### Films with (001) faces that contain tellurium: work function and surface energy

For 8 films with (001) faces that contain tellurium I computed the work function and surface energy using PBE as implemented in CP2K. The values are collected below.

```
crystal         crystal structure    film  work function (eV)  surface energy (J/m²)
Ru2Sb2TeS(001)               P2_1  12.0 Å               4.150                  1.361
MnTe2(001)                  Fd-3m  10.9 Å               4.965                  0.312
CrGeTe2(001)                 Pnnm   4.1 Å               4.362                  0.225
IrTe2(001)                   Pa-3   6.5 Å               4.593                  0.517
InTe(001)               rock salt   9.4 Å               4.437                  0.216
CoTe2(001)                   Pnnm   3.9 Å               4.607                  0.475
PdSbTe(001)                 P2_13  10.0 Å               4.572                  0.406
PdTe2(001)                   Pa-3  10.0 Å               4.595                  0.306
```

MnTe2(001) has the largest work function in the table, 4.965 eV, and Ru2Sb2TeS(001) the smallest, 4.150 eV. I see no clear relation between the work function and the surface energy in this table.